Here you find calculated maximum atomic spin moment and volume per atom for 10 crystals of space group P-1. The method is PBE+U, and the program is VASP 6.6.1. The mean atomic mass is taken from the formula. It is not a result of the calculations.

```
crystal      max. spin moment of an atom (μB)  mean atomic mass (u)  volume per atom (Å³)
Ni3PtBi2O8                               1.76                    66                  12.9
Na3V3CuO8                                1.86                    28                  11.4
FeCu4As2O10                              4.23                    36                  12.1
VFe6AgO12                                4.28                    34                  10.6
FeSnB2O6                                 3.77                    29                  10.2
SrV4Au3O12                               1.84                    54                  11.4
Mn3CuP2O9                                4.61                    29                  12.2
FeMoPbO5                                 3.71                    55                  18.2
Li2Cr3CoO8                               2.93                    25                  10.1
Tl3Fe3Ge2O7                              3.72                    69                  22.9
```

As a rule, a larger volume per atom comes with a higher mean atomic mass. There may be exceptions. Take Mn3CuP2O9 and SrV4Au3O12. The volume per atom of Mn3CuP2O9 is larger (12.2 Å³ vs. 11.4 Å³), but its mean atomic mass is lower (29 u vs. 54 u). This goes against the trend. Of all crystals in the table, Tl3Fe3Ge2O7 has the largest volume per atom (22.9 Å³). Li2Cr3CoO8 has the smallest volume per atom (10.1 Å³).